Calculated density of states near the Fermi level and change in volume per atom of point defects in crystals that contain indium

The following table contains the density of states near the Fermi level and change in volume per atom of 9 point defects in crystals that contain indium. None of the values are measured. They were obtained from calculations with PBEsol in the unnamed code.

| crystal | crystal structure | defect | DOS within 0.4 eV of the Fermi level (states/eV per atom) | change in volume (%) |
|---|---|---|---|---|
| Li4In2CoCu | R3m | Ni-doped, cell of 32 atoms | 0.539 | −1.63 |
| InNi3 | Cu3Au type | Ga-doped, cell of 32 atoms | 1.118 | −1.45 |
| InSb | Cmcm | S-doped, cell of 24 atoms | 0.367 | −0.89 |
| Ti6AlInC2 | P4/mmm | Si-doped, cell of 40 atoms | 0.676 | −0.61 |
| La2GaIn | P4/mmm | Cu-doped, cell of 32 atoms | 0.759 | −0.52 |
| InHg | R-3m | Sn-doped, +2.4% biaxial strain in the (0001) plane, cell of 32 atoms | 0.429 | −0.30 |
| LuInPd | P-62m | 16.7% Sn | 0.513 | −0.27 |
| InAg3 | Cu3Au type | Mg-doped, cell of 32 atoms | 0.298 | 0.42 |
| In2Pt | antifluorite | 25% Sn | 0.319 | 6.71 |

As a rule, though not without exceptions, the crystals whose change in volume per atom is larger are those whose density of states near the Fermi level is lower. The comparison of Cu-doped La2GaIn with Ni-doped Li4In2CoCu runs against this pattern. Although Cu-doped La2GaIn has a larger change in volume per atom (−0.52 % versus −1.63 %), its density of states near the Fermi level of 0.759 states/eV per atom is higher than that of Ni-doped Li4In2CoCu (0.539 states/eV per atom). LuInPd with 16.7% Sn and S-doped InSb also do not follow the tendency. Of the two, LuInPd with 16.7% Sn has the larger change in volume per atom, −0.27 % against −0.89 %. Its density of states near the Fermi level, however, is higher, at 0.513 states/eV per atom against 0.367 states/eV per atom for S-doped InSb.